I calculated the surface energy and band gap of 8 films that contain tellurium with PBEsol, using VASP, and the table lists the results.

| crystal | crystal structure | film | surface energy (J/m²) | band gap (eV) |
|---|---|---|---|---|
| CdPb4Te4S(11-20) | R3m | 8.8 Å | 0.276 | 1.0 |
| Pb3TeSe2(110) | P2/m | 11.4 Å | 0.431 | 0.4 |
| Sb4Te5Se(010) | C2/m | 6.3 Å | 0.507 | 0.0 |
| CdPbTeS(11-20) | R3m | 4.2 Å | 0.191 | 1.6 |
| Tl2HgSiTe4(001) | I-42m | 7.0 Å | 0.541 | 0.0 |
| ScGe2SbTe5(010) | Cm | 5.9 Å | 0.171 | 1.0 |
| IrSbTe(100) | Pca2_1 | 12.8 Å | 1.187 | 0.2 |
| Pb4TeSe2S(100) | I4/mmm | 15.4 Å | 0.235 | 0.3 |

The highest surface energy in the table belongs to IrSbTe(100) (1.187 J/m²), the lowest to ScGe2SbTe5(010) (0.171 J/m²). I see a general tendency for the surface energy to be lower in crystals whose band gap is larger. Compare IrSbTe(100) and Sb4Te5Se(010). Although the band gap of IrSbTe(100) (0.2 eV) is larger than that of Sb4Te5Se(010) (0.0 eV), the surface energy of IrSbTe(100) (1.187 J/m²) is higher than that of Sb4Te5Se(010) (0.507 J/m²). Taking only the 3 crystals that contain sulfur, I get a mean surface energy of 0.234 J/m². For the rest the mean is 0.567 J/m².